### Table of density, effective hole mass and effective electron mass, crystals that contain selenium

The table holds calculated density, effective hole mass and effective electron mass of 9 crystals that contain selenium. Method: PBEsol. Program: VASP 6.6.1.

```
crystal              density (g/cm³)  hole mass (mₑ)  electron mass (mₑ)
Ga2Cu2SeS3 (C2)                4.816           0.285                0.10
La4Se3SO2 (Pmc2_1)             5.873           0.902                0.56
CdHgPbTe2Se (Cm)               7.300           0.581                0.21
ScSbSe3 (Cc)                   5.090           0.412                0.36
Cd6TeSe5 (Cm)                  5.675           0.145                0.05
Zn4SeS3 (Pm)                   4.532           0.383                0.15
MgSc2Se4 (spinel)              4.181           0.402                0.43
Mg4Te3Se (R3m)                 3.686           0.449                0.19
Cs2Y2Hg2SeS5 (Amm2)            5.289           0.558                0.28
```

The effective hole mass is largest for La4Se3SO2 (0.902 mₑ) and smallest for Cd6TeSe5 (0.145 mₑ). A larger effective electron mass mostly goes with a larger effective hole mass. MgSc2Se4 and CdHgPbTe2Se break the trend. The effective electron mass is larger for MgSc2Se4 (0.43 mₑ) than for CdHgPbTe2Se (0.21 mₑ). The effective hole mass is smaller for MgSc2Se4 (0.402 mₑ) than for CdHgPbTe2Se (0.581 mₑ). Whether all these crystals can be made is not shown by this kind of calculation. Some are known only on paper.